## Crystals that contain titanium: c/a ratio and shortest interatomic distance

Calculated c/a ratio and shortest interatomic distance for 8 crystals that contain titanium. Method: r2SCAN. Code: the unnamed code. Mean atomic mass was taken from the chemical formula. No calculation involved.

```
crystal  structure    c/a  mean atomic mass (u)  shortest distance (Å)
TiB2        P6/mmm  1.065                  23.2                  1.746
TiO2        rutile  0.643                  26.6                  1.948
TiO2       anatase  2.537                  26.6                  1.933
TiAl3       I4/mmm  2.239                  32.2                  2.704
TiAl        P4/mmm  1.443                  37.4                  2.813
Ti3Al     P6_3/mmc  0.806                  42.6                  2.813
BaTiO3        P4mm  1.035                  46.6                  1.822
PbTiO3        P4mm  1.168                  60.6                  1.741
```

TiB2 and PbTiO3 have nearly the same shortest interatomic distance (1.746 Å and 1.741 Å). Their mean atomic masses differ clearly: 23.2 u and 60.6 u. Shortest interatomic distance and mean atomic mass do not follow each other here in any clear way. Mean shortest interatomic distance for the 3 crystals that contain aluminium: 2.777 Å. For the rest: 1.838 Å.